**Crystals that contain cadmium: calculated formation energies**

The table lists the formation energies of 11 crystals that contain cadmium, which we calculate with PET-MAD-S 1.6 in UPET. The mean atomic mass does not come from the calculations: it follows from the formula.

```
crystal      structure  mean atomic mass (u)  formation energy (eV/atom)
CdPbI4          P4/mmm                   138                     -0.6262
In2CdSe4         I-42m                    94                     -0.7338
YCd2Ge2          P-3m1                    92                     -0.3664
Cd2AsCl            R3m                    84                     -0.5252
Li5CdAg6Sn4       Fmm2                    79                     -0.1855
ZnCdSeS            R3m                    72                     -0.8577
ZnCdSi2As4         I-4                    67                     -0.2264
Zn2CdSeS2         Imm2                    64                     -0.8992
MgCdSeS            R3m                    62                     -1.1213
Mg2CdPbF8       I4/mmm                    43                     -3.0331
Zn3CdF8          Pm-3m                    38                     -2.4664
```

The formation energy ranges from -3.0331 eV/atom for Mg2CdPbF8 to -0.1855 eV/atom for Li5CdAg6Sn4. The mean atomic mass tends to rise with the formation energy: where the formation energy is higher, the mean atomic mass is mostly higher too. The tendency does not hold for Li5CdAg6Sn4 and CdPbI4. Although Li5CdAg6Sn4 has the higher formation energy of the two, -0.1855 eV/atom against -0.6262 eV/atom, its mean atomic mass of 79 u is lower than the 138 u of CdPbI4. The tendency fails for ZnCdSi2As4 and In2CdSe4 too. Here ZnCdSi2As4 reaches the higher formation energy (-0.2264 eV/atom against -0.7338 eV/atom), and yet the mean atomic mass of ZnCdSi2As4 is lower than that of In2CdSe4, at 67 u compared with 94 u.